# Computed values for crystals of space group I-42d: lattice parameter c, mean nearest-neighbour distance and band gap

The table below lists the calculated lattice parameter c, mean nearest-neighbour distance and band gap of 7 crystals of space group I-42d, obtained with r2SCAN+rVV10 in VASP. Only the mean atomic mass is not computed here. It is fixed by the formula of each crystal.

| crystal | c (Å) | mean nearest-neighbour distance (Å) | mean atomic mass (u) | band gap (eV) |
|---|---|---|---|---|
| BeSnAs2 | 11.27 | 2.357 | 69 | 0.9 |
| BeSnP2 | 10.85 | 2.272 | 47 | 1.2 |
| MgCdTe2 | 12.98 | 2.794 | 98 | 2.1 |
| BeSnSb2 | 12.17 | 2.551 | 93 | 0.2 |
| MgSiAs2 | 10.65 | 2.419 | 51 | 1.4 |
| SnS2 | 10.32 | 2.410 | 61 | 2.2 |
| MgGeAs2 | 11.07 | 2.477 | 62 | 1.2 |

The largest mean nearest-neighbour distance in the table belongs to MgCdTe2 (2.794 Å), and the smallest to BeSnP2 (2.272 Å). Looking down the table, the crystals with a higher mean atomic mass mostly show a larger mean nearest-neighbour distance as well. Not every crystal follows this pattern. Compare BeSnAs2 and MgSiAs2, whose mean atomic mass values are 69 u and 51 u, respectively. Although the mean atomic mass of BeSnAs2 is higher, its mean nearest-neighbour distance (2.357 Å) is smaller than that of MgSiAs2 (2.419 Å). When a single element is replaced by the next heavier member of its group, the mean nearest-neighbour distance increases each time (BeSnP2 2.272 Å, BeSnAs2 2.357 Å, BeSnSb2 2.551 Å).